## Films with (100) faces that contain sulfur: surface energy, ionisation energy, electron affinity and minimum direct gap

Below are the surface energy, ionisation energy, electron affinity and minimum direct gap of 13 films with (100) faces that contain sulfur, each calculated with PBE using VASP 6.6.1.

```
crystal          crystal structure    film  surface energy (J/m²)  ionisation energy (eV)  electron affinity (eV)  minimum direct gap (eV)
Pb5SeS4(100)                  C2/m  18.5 Å                   0.35                    4.57                     3.9                      0.7
Pb2SeS(100)                   Pmmn   8.6 Å                   0.24                    4.67                     3.4                      1.4
Pb6Te2SeS3(100)               C2/m  13.2 Å                   0.25                    4.68                     3.7                      1.0
NaBiS2(100)                   Fdd2   8.1 Å                   0.28                    4.86                     3.1                      1.9
CsRbGa2S4(100)                  C2  10.6 Å                   0.18                    5.07                     2.6                      2.5
LaLuS3(100)                 P2_1/m  20.6 Å                   0.58                    5.58                     3.6                      2.0
Ag2S(100)                     Cmcm   4.6 Å                   0.14                    5.67                     3.4                      2.3
Zn5Se3S2(100)                I-4m2   6.0 Å                   0.37                    5.73                     3.8                      2.0
Ga2SeS2(100)                  Imm2   5.6 Å                   0.33                    5.91                     4.2                      1.8
In2SeS2(100)                    C2  19.8 Å                   0.26                    5.93                     5.5                      0.4
AlGaS3(100)                   C2/m   7.6 Å                   0.14                    6.01                     4.7                      1.4
Zn3SO2(100)                   Imm2   6.9 Å                   0.50                    6.06                     4.3                      1.8
CdSO4(100)                  Pmn2_1   9.9 Å                   0.32                    7.59                     4.9                      3.0
```

Crystals with a larger electron affinity mostly have a higher ionisation energy as well, though not in every case. I note an exception in Pb5SeS4(100) and Ag2S(100). The electron affinity is 3.9 eV for Pb5SeS4(100) and 3.4 eV for Ag2S(100), and the ionisation energy is 4.57 eV and 5.67 eV, so the ionisation energy of Pb5SeS4(100) is lower. Of all entries, In2SeS2(100) shows the largest electron affinity, 5.5 eV. At the other end is CsRbGa2S4(100), with 2.6 eV.